The band gap, ionisation energy and electron affinity of sheets that contain hafnium compared

Here we look at 9 sheets that contain hafnium. Their band gap, ionisation energy and electron affinity, given in the table, come from calculations with PBE carried out in SIESTA.

```json
[
  {"crystal": "HfSnS4", "band gap (eV)": 0.308, "ionisation energy (eV)": 6.624, "electron affinity (eV)": 6.3},
  {"crystal": "Zr3HfS8", "band gap (eV)": 1.155, "ionisation energy (eV)": 6.409, "electron affinity (eV)": 5.3},
  {"crystal": "HfSn3Se8", "band gap (eV)": 0.256, "ionisation energy (eV)": 6.081, "electron affinity (eV)": 5.8},
  {"crystal": "Hf3Se2S4", "band gap (eV)": 0.935, "ionisation energy (eV)": 5.925, "electron affinity (eV)": 5.0},
  {"crystal": "HfPtSe2S2", "band gap (eV)": 0.499, "ionisation energy (eV)": 5.671, "electron affinity (eV)": 5.2},
  {"crystal": "ZrHfPt2Se8", "band gap (eV)": 0.869, "ionisation energy (eV)": 5.631, "electron affinity (eV)": 4.8},
  {"crystal": "HfPtSe4", "band gap (eV)": 0.881, "ionisation energy (eV)": 5.619, "electron affinity (eV)": 4.7},
  {"crystal": "ZrHfTiSe6", "band gap (eV)": 0.197, "ionisation energy (eV)": 5.409, "electron affinity (eV)": 5.2},
  {"crystal": "Zr2HfTeSe5", "band gap (eV)": 0.153, "ionisation energy (eV)": 5.131, "electron affinity (eV)": 5.0}
]
```

Of all the crystals in the table, HfSnS4 has the largest electron affinity, 6.3 eV, and HfPtSe4 the smallest, 4.7 eV. As a rule, though not without exceptions, a larger electron affinity goes together with a higher ionisation energy in this table.

A case that runs against it is ZrHfTiSe6, whose electron affinity of 5.2 eV exceeds the 5.0 eV of Hf3Se2S4, while its ionisation energy of 5.409 eV is lower than the value for Hf3Se2S4, 5.925 eV. If we split the table, the 3 crystals that contain platinum come to a mean electron affinity of 4.9 eV, and the remaining ones to 5.4 eV.